**Calculated formation energy and density of states near the Fermi level for crystals that contain tungsten**

We calculated the formation energy and density of states near the Fermi level of 15 crystals that contain tungsten with PBE in GPAW. The table gives the values. Unlike the other columns, the mean atomic mass did not come from the calculations. It followed directly from the formula.

| crystal | mean atomic mass (u) | formation energy (eV/atom) | DOS within 0.2 eV of the Fermi level (states/eV per atom) |
|---|---|---|---|
| Hf3Ga2W3 (R32) | 153.30 | 0.0424 | 1.050 |
| ZrWGe2 (P-6m2) | 105.08 | 0.0346 | 0.918 |
| NbW6 (C2/m) | 170.85 | -0.0406 | 0.382 |
| TiNi4W (F-43m) | 77.75 | -0.1398 | 1.286 |
| NbW4 (R-3m) | 165.65 | -0.0567 | 0.408 |
| W2Mo (C2/m) | 154.54 | -0.0037 | 0.512 |
| TiNi4W (C2/m) | 77.75 | -0.2627 | 0.633 |
| MnWAs (P4/nmm) | 104.57 | 0.1597 | 0.986 |
| TaWSi4 (C2/m) | 79.52 | -0.3716 | 0.240 |
| Ta2Nb2WC5 (Imm2) | 79.16 | -0.4819 | 0.396 |
| TiNi3Ru3W (Pmm2) | 88.87 | -0.1932 | 0.966 |
| HfW3Si3Ge (Pm) | 110.86 | -0.0969 | 0.441 |
| VWSe4 (Cmmm) | 91.78 | -0.3121 | 0.855 |
| WMoSi4 (C2/m) | 65.36 | -0.4101 | 0.089 |
| Nb2WMo (Pmm2) | 116.40 | -0.0710 | 0.628 |

On the whole, the formation energy was higher where the mean atomic mass was higher, although the tendency was not strict. The tendency did not hold for NbW4 and MnWAs. Although the mean atomic mass of NbW4 was higher (165.65 u, compared with 104.57 u), its formation energy came out lower (-0.0567 eV/atom, compared with 0.1597 eV/atom). Averaged over the 3 crystals that contain silicon, the formation energy was -0.2929 eV/atom. For the other crystals, the mean was -0.1104 eV/atom. A nearly equal mean atomic mass did not mean a similar formation energy: TiNi4W (F-43m) (77.75 u) and Ta2Nb2WC5 (79.16 u) gave a formation energy of -0.1398 eV/atom and -0.4819 eV/atom, respectively. In this set, the formation energy was highest for MnWAs, with 0.1597 eV/atom, and lowest for Ta2Nb2WC5, with -0.4819 eV/atom.